### Results for crystals that contain carbon, elastic constant C11, maximum zone-centre phonon frequency without LO shift and longitudinal speed of sound

Here are elastic constant C11, maximum zone-centre phonon frequency without LO shift and longitudinal speed of sound for 12 crystals that contain carbon. Every value was calculated with PET-OMat-S, using UPET.

```
crystal    structure  C11 (GPa)  max. phonon at Γ, no LO shift (cm⁻¹)  longitudinal speed of sound (km/s)
Si6GeC7        I-4m2        468                                   917                               11.00
Ti2CrSiC4       P3m1        291                                   754                                8.11
NbSiC2         P-4m2        296                                   700                                7.09
TiTaWC3         I4mm        552                                   690                                6.88
Ti3SiC4        P-43m        206                                   680                                7.88
Ta5W2C7         R-3m        540                                   660                                6.12
Ta2NbSiC2       I4mm        346                                   653                                5.58
HfNb4C2N3        R3m        431                                   652                                7.01
Nb3V2CN4        R-3m        399                                   642                                7.42
WC           WC type        692                                   613                                6.89
Si3Ge3SnC        R3m        152                                   543                                5.58
V4MoAs4C        P3m1        241                                   522                                6.45
```

The highest elastic constant C11 in the table belongs to WC at 692 GPa, and the lowest to Si3Ge3SnC at 152 GPa. No clear trend links elastic constant C11 to maximum zone-centre phonon frequency without LO shift in this set. For the 3 entries that contain tungsten, the mean elastic constant C11 comes to 595 GPa. The remaining crystals average 314 GPa.